We calculated the density, band gap and mean nearest-neighbour distance of 12 crystals of space group I4/mmm that contain iodine with r2SCAN, using VASP, and the results are collected in the following table.

```
crystal,density (g/cm³),band gap (eV),mean nearest-neighbour distance (Å)
Cs2PdI6,4.91,0.707,3.00
K2MgI4,3.44,3.053,3.06
MgHf4ZnI2N6,9.10,0.000,2.28
Zn4CI4,6.27,0.000,2.63
Ca3H2I4,2.97,2.961,2.65
K2Na2I2O,3.03,1.982,2.60
Pb4CI4,7.77,0.000,3.01
Cs2AgBiI2Br4,4.89,1.324,3.11
Cs2Pb2IBr5,4.63,1.907,3.24
Cd4CI4,6.78,0.000,2.80
Cs2NaBiI6,4.42,2.547,3.33
Cs2SnI4Cl2,4.22,0.889,3.00
```

Averaged over the 3 crystals that contain carbon, the band gap is 0.000 eV, and over the others 1.708 eV. As a rule, though not without exceptions, crystals whose density is higher have a smaller band gap. An exception is Cs2Pb2IBr5: its density (4.63 g/cm³) is higher than that of Cs2SnI4Cl2 (4.22 g/cm³), yet its band gap (1.907 eV) is larger than that of Cs2SnI4Cl2 (0.889 eV).